Every value in the table below is a calculated one: the unnamed code was used with r2SCAN to obtain the density of states near the Fermi level, distance to the site's neighbours, substitution energy and change in volume per atom of 7 point defects in crystals that contain calcium.

```
crystal   crystal structure                      defect  DOS within 0.4 eV of the Fermi level (states/eV per atom)  mean distance to neighbours (Å)  substitution energy (eV)  change in volume (%)
CaAl2Ni3             P6/mmm  Ba-doped, cell of 36 atoms                                                       0.43                           3.2449                       1.3                   2.0
CaCdBiF              P4/nmm  Sn-doped, cell of 32 atoms                                                       0.12                           2.8957                       0.2                  -0.4
CaPd5Se              P4/mmm  In-doped, cell of 28 atoms                                                       0.37                           2.8520                       0.2                  -1.0
CaPd5                P6/mmm  Au-doped, cell of 36 atoms                                                       0.77                           2.7093                      -0.3                   0.5
CaB3C3                  R3m   Y-doped, cell of 28 atoms                                                       0.27                           2.7324                      -1.0                   0.5
CaRuO3               P6_322   Y-doped, cell of 30 atoms                                                       0.57                           2.2937                      -2.1                  -0.7
Ca2InN                 Cmcm   O-doped, cell of 32 atoms                                                       0.21                           2.4411                      -4.5                  -1.2
```

Of all the crystals in the table, Ba-doped CaAl2Ni3 has the largest distance to the site's neighbours, at 3.2449 Å, and Y-doped CaRuO3 the smallest distance to the site's neighbours, at 2.2937 Å. If you sort the table by substitution energy, you will find that a higher substitution energy generally means a larger distance to the site's neighbours. One exception is worth pointing out: Au-doped CaPd5 has a higher substitution energy than Y-doped CaB3C3 (-0.3 eV against -1.0 eV), but its distance to the site's neighbours is smaller, 2.7093 Å compared with 2.7324 Å.

Two conventions apply to the defects: they are neutral, and their energies are for atoms exchanged with the pure elements.